# Crystals that contain magnesium: minimum direct gaps

The minimum direct gaps shown below were not measured but calculated, with HSE06 in the unnamed code, for 13 crystals that contain magnesium. The structures used here were not relaxed with the same method but had been relaxed beforehand with r2SCAN. The mean atomic mass in the table is not a result of the calculations. It follows directly from the chemical formula.

```
crystal      structure  mean atomic mass (u)  minimum direct gap (eV)
MgF2          fluorite                 20.77                    9.411
MgO2              Pa-3                 18.77                    6.485
La2MgTiO6          R-3                 44.60                    5.023
MgGaInO4           R3m                 38.98                    3.910
Mg3ZnTe4         P-43m                 81.09                    2.773
MgCd5S6             Cm                 64.89                    2.444
MgCdTe2         Pmc2_1                 97.98                    2.376
MgSiP2           I-42d                 28.58                    1.998
Mg2ZnCd2Te5        R3m                 97.68                    1.967
MgHg2S3           Imm2                 86.94                    1.511
MgZn2N2          P-3m1                 36.62                    1.473
Mg2Cd2HgTe5        R3m                111.20                    1.290
MgSn2Pb3Te6       C2/m                137.41                    0.934
```

- Of all the crystals listed, MgF2 has the largest minimum direct gap (9.411 eV) and MgSn2Pb3Te6 the smallest (0.934 eV).
- There is a clear inverse trend between the mean atomic mass and the minimum direct gap. On the whole, the crystals with a higher mean atomic mass show a smaller minimum direct gap.
- We should not expect the rule to hold for every pair. For Mg3ZnTe4 and MgZn2N2, the mean atomic mass values are 81.09 u and 36.62 u, so Mg3ZnTe4 has the higher one, but the minimum direct gap values are 2.773 eV and 1.473 eV, and the minimum direct gap of Mg3ZnTe4 is larger.
- The mean minimum direct gap is 5.139 eV for the 3 crystals that contain oxygen and 2.618 eV for the crystals that remain.